This file holds band gap, effective hole mass and effective electron mass for 11 crystals that contain lithium. The values come from TASK calculations run in GPAW 26.7.0. The structures used here come from an earlier relaxation with PBEsol. Mean atomic mass comes from the chemical formula, not from the calculations.

| crystal | structure | band gap (eV) | hole mass (mₑ) | mean atomic mass (u) | electron mass (mₑ) |
|---|---|---|---|---|---|
| LiNbS2 | P6_3/mmc | 1.05 | 0.527 | 41.0 | 0.576 |
| Li3Sb | P6_3/mmc | 1.51 | 0.527 | 35.6 | 0.293 |
| KLiHgTe2 | I-4m2 | 1.52 | 0.303 | 100.4 | 0.191 |
| Li3As | P6_3/mmc | 1.73 | 0.622 | 23.9 | 0.306 |
| Li3P | P6_3/mmc | 1.74 | 0.755 | 12.9 | 0.316 |
| Li3N | P6/mmm | 1.87 | 1.318 | 8.7 | 0.340 |
| NaLiS2 | P3m1 | 2.10 | 1.318 | 23.5 | 0.679 |
| Li3N | P6_3/mmc | 2.58 | 1.249 | 8.7 | 0.382 |
| LiPbBr3 | cubic perovskite | 2.70 | 0.176 | 90.8 | 0.228 |
| LiHS | Pmc2_1 | 4.95 | 1.159 | 13.3 | 0.569 |
| Li8HfO6 | R-3 | 7.01 | 1.501 | 22.0 | 1.843 |

- In most cases, the effective electron mass is larger where the effective hole mass is larger. This is a tendency, not a rule.
- Compare Li3N (P6/mmm) and LiNbS2. Li3N (P6/mmm) has the larger effective hole mass, 1.318 mₑ against 0.527 mₑ. But its effective electron mass is smaller, 0.340 mₑ against 0.576 mₑ.
- Among these crystals, the effective electron mass of Li8HfO6 is largest, at 1.843 mₑ. The effective electron mass of KLiHgTe2 is smallest, at 0.191 mₑ.